**Crystals that contain sulfur: maximum atomic spin moment, density of states near the Fermi level and degree of spin polarisation near the Fermi level**

GPAW calculations at the RPBE level gave the maximum atomic spin moment, density of states near the Fermi level and degree of spin polarisation near the Fermi level of the 6 crystals that contain sulfur listed here. Crystal structures come from a prior relaxation with PBE+D3(BJ).

```
crystal  structure  max. spin moment of an atom (μB)  DOS within 0.2 eV of the Fermi level (states/eV per atom)  degree of spin polarisation (%)
LiRu3S6      P-3m1                               0.3                                                        1.1                                8
Re2TeS3       P3m1                               0.3                                                        0.7                               14
VWSe2S2      P-6m2                               0.8                                                        0.2                                9
VPtS4         P2/m                               1.1                                                        0.4                               74
HfVSe3S       P3m1                               1.2                                                        0.3                               67
V2Se2S       P-3m1                               1.8                                                        0.7                              100
```

- Crystals with a higher degree of spin polarisation near the Fermi level mostly have a larger maximum atomic spin moment.
- Compare Re2TeS3 and VWSe2S2: the degree of spin polarisation near the Fermi level is 14 % against 9 %, the maximum atomic spin moment 0.3 μB against 0.8 μB, so Re2TeS3 combines a higher degree of spin polarisation near the Fermi level with a maximum atomic spin moment that is smaller.
- Mean maximum atomic spin moment: 1.3 μB for the 3 crystals that contain selenium, 0.6 μB for the rest.